# Crystals of space group Pmn2_1, calculated longitudinal speed of sound, lattice parameter c and formation energy

The table below lists the longitudinal speed of sound, lattice parameter c and formation energy of 6 crystals of space group Pmn2_1, calculated with PBE in VASP 6.6.1. The mean atomic mass is listed for reference and follows from the formula, not from any calculation.

| crystal | longitudinal speed of sound (km/s) | c (Å) | mean atomic mass (u) | formation energy (eV/atom) |
|---|---|---|---|---|
| ZrTiN | 7.252 | 5.2014 | 51.03 | −1.24 |
| InAlN2 | 6.933 | 5.3371 | 42.45 | −0.59 |
| Al2SbAs | 5.111 | 5.9561 | 62.66 | −0.30 |
| OsAsP | 6.012 | 6.0932 | 98.71 | −0.37 |
| NiRuSi2 | 7.057 | 6.2455 | 53.98 | −0.59 |
| RuTeSe | 5.127 | 6.2492 | 102.55 | −0.34 |

ZrTiN has the highest longitudinal speed of sound in the table, 7.252 km/s, and Al2SbAs the lowest, 5.111 km/s. As a rule, the formation energy tends to be lower where the longitudinal speed of sound is higher.